We calculated the band gap and effective hole mass of 11 crystals of space group Pm with rVV10. The calculations were run in the unnamed plane-wave code, and the results are collected in the table below.

```
crystal     band gap (eV)  hole mass (mₑ)
Pb4SO3              1.318             1.5
Al4Si4TeS3          1.270             0.5
Ge4SeS3             1.166             0.6
CdSn5O6             0.926             1.3
Bi4Te2SeS3          0.772             0.5
WMo3S12             0.654             1.1
CdSn5S6             0.593             0.4
Bi4Te2Se3S          0.581             0.2
ZrTiSe3S3           0.421             0.5
ZrTiSe2S4           0.338             0.4
WMo3Se12            0.310             0.4
```

- The largest effective hole mass in the table belongs to Pb4SO3 (1.5 mₑ). The smallest effective hole mass belongs to Bi4Te2Se3S (0.2 mₑ).
- Broadly, the effective hole mass follows the band gap: a larger band gap mostly goes with a larger effective hole mass.
- Al4Si4TeS3 and WMo3S12 show an exception. The band gap is larger for Al4Si4TeS3 (1.270 eV, against 0.654 eV for WMo3S12), yet the effective hole mass of Al4Si4TeS3 is smaller: 0.5 mₑ against 1.1 mₑ.
- CdSn5S6 and ZrTiSe3S3 likewise go against the tendency. Of the two, CdSn5S6 has the larger band gap (0.593 eV, compared with 0.421 eV for ZrTiSe3S3), and still its effective hole mass of 0.4 mₑ is smaller than the 0.5 mₑ of ZrTiSe3S3.